Calculated density of states near the Fermi level and maximum atomic spin moment of crystals of space group R-3m

The table covers 11 crystals of space group R-3m. Its columns give the density of states near the Fermi level and maximum atomic spin moment. Every value comes from a calculation with WC in FLEUR MaX-R8.1. The crystal structures were relaxed beforehand with PBEsol.

```json
[
  {"crystal": "CoNiPt4Ru2", "DOS within 0.2 eV of the Fermi level (states/eV per atom)": 1.4, "max. spin moment of an atom (μB)": 1.73},
  {"crystal": "Fe4Rh", "DOS within 0.2 eV of the Fermi level (states/eV per atom)": 1.4, "max. spin moment of an atom (μB)": 2.52},
  {"crystal": "FeNi3", "DOS within 0.2 eV of the Fermi level (states/eV per atom)": 1.2, "max. spin moment of an atom (μB)": 2.35},
  {"crystal": "FeCo3", "DOS within 0.2 eV of the Fermi level (states/eV per atom)": 1.1, "max. spin moment of an atom (μB)": 2.21},
  {"crystal": "Co5Cu3", "DOS within 0.2 eV of the Fermi level (states/eV per atom)": 1.1, "max. spin moment of an atom (μB)": 1.61},
  {"crystal": "FePd3", "DOS within 0.2 eV of the Fermi level (states/eV per atom)": 1.0, "max. spin moment of an atom (μB)": 2.98},
  {"crystal": "CoCu4Ag", "DOS within 0.2 eV of the Fermi level (states/eV per atom)": 0.9, "max. spin moment of an atom (μB)": 1.46},
  {"crystal": "NiCu", "DOS within 0.2 eV of the Fermi level (states/eV per atom)": 0.9, "max. spin moment of an atom (μB)": 0.00},
  {"crystal": "FeAgO2", "DOS within 0.2 eV of the Fermi level (states/eV per atom)": 0.8, "max. spin moment of an atom (μB)": 1.00},
  {"crystal": "Al3Co", "DOS within 0.2 eV of the Fermi level (states/eV per atom)": 0.5, "max. spin moment of an atom (μB)": 0.54},
  {"crystal": "NiPtO2", "DOS within 0.2 eV of the Fermi level (states/eV per atom)": 0.5, "max. spin moment of an atom (μB)": 0.87}
]
```

In maximum atomic spin moment, FePd3 leads the table with 2.98 μB. NiCu comes last with 0.00 μB. Crystals with a higher density of states near the Fermi level mostly have a larger maximum atomic spin moment as well. CoNiPt4Ru2 and FePd3 break the tendency. With 1.4 states/eV per atom, the density of states near the Fermi level of CoNiPt4Ru2 is higher than the 1.0 states/eV per atom of FePd3. Its maximum atomic spin moment, 1.73 μB, is smaller than the 2.98 μB of FePd3.